Using PBEsol in VASP, we calculated the formation energies of 15 crystals that contain aluminium, and the results are collected in the table below. Mean atomic masses come straight from the formulae rather than from the calculations.

```json
[
  {"crystal": "AlBP2 (Cm)", "mean atomic mass (u)": 24.93, "formation energy (eV/atom)": -0.07},
  {"crystal": "Al2InN3 (C2/m)", "mean atomic mass (u)": 35.13, "formation energy (eV/atom)": -0.70},
  {"crystal": "Al4Ga5InSb10 (Pm)", "mean atomic mass (u)": 89.45, "formation energy (eV/atom)": -0.10},
  {"crystal": "Al8Co (I4/mmm)", "mean atomic mass (u)": 30.53, "formation energy (eV/atom)": -0.09},
  {"crystal": "Al5Cu6 (C2/c)", "mean atomic mass (u)": 46.93, "formation energy (eV/atom)": -0.12},
  {"crystal": "AlGa2InBiSbAs2 (Pm)", "mean atomic mass (u)": 95.23, "formation energy (eV/atom)": -0.13},
  {"crystal": "Al4AgAu (Cccm)", "mean atomic mass (u)": 68.79, "formation energy (eV/atom)": -0.13},
  {"crystal": "LaMn4Al8 (I4/mmm)", "mean atomic mass (u)": 44.19, "formation energy (eV/atom)": -0.30},
  {"crystal": "Nb6AlBi (Pm-3)", "mean atomic mass (u)": 99.17, "formation energy (eV/atom)": -0.10},
  {"crystal": "ZnAl6In3 (P1)", "mean atomic mass (u)": 57.17, "formation energy (eV/atom)": 0.11},
  {"crystal": "Li2AlGa2Sn (Cm)", "mean atomic mass (u)": 49.84, "formation energy (eV/atom)": -0.21},
  {"crystal": "YScAlN3 (P2/c)", "mean atomic mass (u)": 33.81, "formation energy (eV/atom)": -1.61},
  {"crystal": "AlSb2As3 (P3m1)", "mean atomic mass (u)": 82.54, "formation energy (eV/atom)": 0.06},
  {"crystal": "Y5Al3N8 (C2/m)", "mean atomic mass (u)": 39.85, "formation energy (eV/atom)": -1.45},
  {"crystal": "AlIn3As3P (P3m1)", "mean atomic mass (u)": 78.40, "formation energy (eV/atom)": -0.24}
]
```

For formation energy, ZnAl6In3 sits at the upper end of the table with 0.11 eV/atom and YScAlN3 at the lower end with -1.61 eV/atom. There is no obvious pattern linking the formation energy to the mean atomic mass in this set. The 3 crystals that contain nitrogen have a mean formation energy of -1.25 eV/atom, against -0.11 eV/atom for the rest.